This table holds calculated band gaps for 7 crystals of space group Cm, obtained with vdW-DF-cx in SIESTA 5.4.2. All structures had first been relaxed with rVV10. The mean atomic mass was derived from the formula rather than computed. These calculations did not show whether all of these crystals can be made, and some exist only on paper.

```
crystal     band gap (eV)  mean atomic mass (u)
HfVPd3Te10          0.000                 121.6
Mg3GeO4             2.014                  26.2
GeSn3O4             1.340                  61.6
HfVPd3Se10          0.000                  89.2
AlGa2BN4            2.034                  29.2
Ge3Sn5O8            0.818                  58.7
HfVPd3S10           0.000                  58.0
```

On the whole, the band gap fell as the mean atomic mass rose, though not in every case. A counterexample was GeSn3O4 compared with HfVPd3S10. Its mean atomic mass of 61.6 u exceeded the 58.0 u of HfVPd3S10, but its band gap of 1.340 eV was larger than the 0.000 eV of HfVPd3S10. Across the table, the 3 crystals that contain vanadium had a mean band gap of 0.000 eV, and the others one of 1.551 eV. Ge3Sn5O8 (58.7 u) and HfVPd3S10 (58.0 u) were close in mean atomic mass but far apart in band gap, at 0.818 eV and 0.000 eV.